Survey of crystals of space group P2_1/m: volume per atom and formation energy

For 16 crystals of space group P2_1/m, the volume per atom and formation energy were calculated with PBE+U, using VASP. The table collects the results.

```
crystal,volume per atom (Å³),formation energy (eV/atom)
Eu2SiS4,24.56,-1.837
Gd2Ag2Ge3,21.13,-0.522
BaSrCo2F8,15.23,-3.268
RbV3O8,15.04,-2.372
YVF7,14.91,-3.707
KV3O8,14.87,-2.369
Cr2S3O10,14.63,-1.846
Mn2As3O10,14.00,-1.766
NaVO2F2,13.47,-2.712
V3PbO7,12.44,-2.313
Ca2FeSbO6,12.09,-2.537
Mn3SnO7,11.36,-1.763
Li2Ti2MnO7,10.91,-2.784
VNiO3F,10.77,-2.136
LiMnGeO4,10.76,-2.140
Mg2VCoO6,9.37,-2.308
```

Eu2SiS4 has the largest volume per atom in the table, 24.56 Å³, and Mg2VCoO6 has the smallest, at 9.37 Å³. No clear connection between the volume per atom and the formation energy appears among these crystals. YVF7 and Cr2S3O10 have nearly the same volume per atom, 14.91 Å³ and 14.63 Å³, but clearly different formation energies: -3.707 eV/atom and -1.846 eV/atom.